Each of the 13 point defects in crystals that contain cobalt in the table was calculated with PBE using SIESTA, and the columns give their density of states near the Fermi level and maximum atomic spin moment. The atomic positions and cell shapes had already been relaxed with PBEsol before the present calculations.

| crystal | crystal structure | defect | DOS within 0.4 eV of the Fermi level (states/eV per atom) | max. spin moment of an atom (μB) |
|---|---|---|---|---|
| CoPtO2 | R-3m | Co-on-Pt antisite, cell of 28 atoms | 0.341 | 1.312 |
| Al2CoNi | P4/mmm | Zn-doped, cell of 32 atoms | 0.480 | 0.501 |
| Co3Ni3As4P2 | Cm | Co-on-P antisite (next to 3 Co and 2 Ni), cell of 24 atoms | 0.579 | 1.801 |
| LaCoSi | P4/nmm | H interstitial, cell of 25 atoms | 0.678 | 0.324 |
| Fe5Co4Pt | P4/mmm | 12.5% Ni | 0.761 | 2.916 |
| NbFeCo3Cu3 | P-4m2 | 8.33% Zn | 0.792 | 2.811 |
| Co2Cu | P-3m1 | Zn-doped, cell of 27 atoms | 0.846 | 1.565 |
| Fe2Co3Ni3 | P-4m2 | 16.7% Al | 0.854 | 2.781 |
| Fe2CoNi2 | I4mm | 25% Al | 1.074 | 2.374 |
| CoNiPt2 | Pmmm | 25% Al | 1.132 | 1.923 |
| Co2Pt3Ir | P-3m1 | 16.7% Pd | 1.205 | 1.891 |
| TaCo2 | cubic Laves | Au-doped, cell of 24 atoms | 1.354 | 0.303 |
| TiNbCo4 | F-43m | Nb-on-Ti antisite, cell of 24 atoms | 1.449 | 0.085 |

Of the crystals listed, Fe5Co4Pt with 12.5% Ni has the largest maximum atomic spin moment, 2.916 μB, and the Nb-on-Ti antisite in TiNbCo4 the smallest, 0.085 μB. No clear trend links the density of states near the Fermi level to the maximum atomic spin moment among the entries listed. The mean maximum atomic spin moment is 2.720 μB for the 4 crystals that contain iron and 1.078 μB for all other crystals in the table.